Crystals of space group Pm: mean nearest-neighbour distance and Young's modulus

We consider 9 crystals of space group Pm. Their mean nearest-neighbour distance and Young's modulus were calculated with UPET 0.3.1 at the PET-OMat-S level and are listed below.

```
crystal        mean nearest-neighbour distance (Å)  Young's modulus (GPa)
MnCoNi2B4                                   1.9584                 325.23
Ni4PtGe3                                    2.3800                  65.41
Ni3PdPt2Si2                                 2.3882                 136.14
Ti2Co3PtSi2                                 2.3890                 110.24
Co6NiCu                                     2.4638                 220.57
AlGaInTe2S2                                 2.5359                  23.84
Zr2Hf4TiIrSi8                               2.5562                 197.63
Mn5Ni4Pt3                                   2.5898                 184.19
Nb2CoCu                                     2.6188                 168.89
```

The mean nearest-neighbour distance does not follow the Young's modulus in any evident way here. The Young's modulus is highest for MnCoNi2B4, at 325.23 GPa, and lowest for AlGaInTe2S2, at 23.84 GPa. Of the crystals in the table, 4 contain cobalt. Their mean Young's modulus is 206.23 GPa, and that of the others 121.44 GPa.